The net spin moment per atom and band gap of 6 crystals that contain bromine were calculated with vdW-DF-cx. The program was SIESTA. The results are in the table. Note the mean atomic mass column. It is taken from the formula, not from the calculations.

| crystal | net moment per atom (μB) | mean atomic mass (u) | band gap (eV) |
|---|---|---|---|
| TiMnBr2O2 (Pmm2) | 0.0 | 49 | 0.220 |
| CrSBr (Pmmn) | 1.0 | 55 | 0.165 |
| ZrMnBr2O2 (Pmm2) | 0.0 | 56 | 1.429 |
| HfMnBr2O2 (Pmm2) | 0.0 | 71 | 1.720 |
| TiMnIr2Br12 (C2) | 0.3 | 90 | 0.472 |
| MnIrBr6 (C2/c) | 0.5 | 91 | 0.000 |

Take the 3 crystals that contain oxygen. Their net spin moment per atom is 0.0 μB on average. The remaining crystals average 0.6 μB. Sort the crystals by band gap. The net spin moment per atom then mostly falls. So a larger band gap tends to mean a smaller net spin moment per atom. The trend fails for CrSBr and MnIrBr6. Their band gap values are 0.165 eV and 0.000 eV. Their net spin moment per atom values are 1.0 μB and 0.5 μB. The net spin moment per atom of CrSBr is larger, although its band gap is larger.

These calculations do not show whether all of these crystals can be made. Some exist only on paper.